For 9 point defects in crystals that contain oxygen, the change in volume per atom and distance to the site's neighbours were calculated with PET-OMat-S using UPET, and the table gives the results.

\begin{tabular}{lrrrr}
\hline
crystal & crystal structure & defect & change in volume (\%) & mean distance to neighbours (Å) \\
\hline
YVO4 & I4\_1/a & S-doped, cell of 24 atoms & 4.4 & 2.2140 \\
ZnO & Imm2 & 12.5\% N, −4.5\% biaxial strain in the (110) plane & -0.1 & 1.9323 \\
NaNbO3 & R3c & P-doped, cell of 30 atoms & 4.6 & 2.4360 \\
MgZnGe2O6 & R3 & Ga-doped, cell of 40 atoms & 0.8 & 2.0027 \\
Ca3SiO & Imma & 12.5\% S & 4.2 & 2.6008 \\
K2ZrWO6 & P4/mmm & Ge-doped, cell of 40 atoms & -2.6 & 2.0147 \\
LiLa2FeO6 & R-3 & Ir-doped, cell of 40 atoms & 1.9 & 1.9538 \\
ZrHf3O8 & Pmm2 & 6.25\% N & 0.8 & 2.0825 \\
BiFeO3 & R3c & Zr-doped, cell of 40 atoms & 2.2 & 2.1115 \\
\hline
\end{tabular}

The change in volume per atom ranges from −2.6 % for Ge-doped K2ZrWO6 to 4.6 % for P-doped NaNbO3. Where the distance to the site's neighbours is larger, the change in volume per atom is usually larger too. The tendency fails for Ge-doped K2ZrWO6 and Ir-doped LiLa2FeO6. Although Ge-doped K2ZrWO6 has the larger distance to the site's neighbours, 2.0147 Å against 1.9538 Å, its change in volume per atom of −2.6 % is smaller than the 1.9 % of Ir-doped LiLa2FeO6. For Ga-doped MgZnGe2O6, the distance to the site's neighbours is 2.0027 Å and the change in volume per atom 0.8 %. For Ge-doped K2ZrWO6, these are 2.0147 Å and −2.6 %, close in the first but not in the second.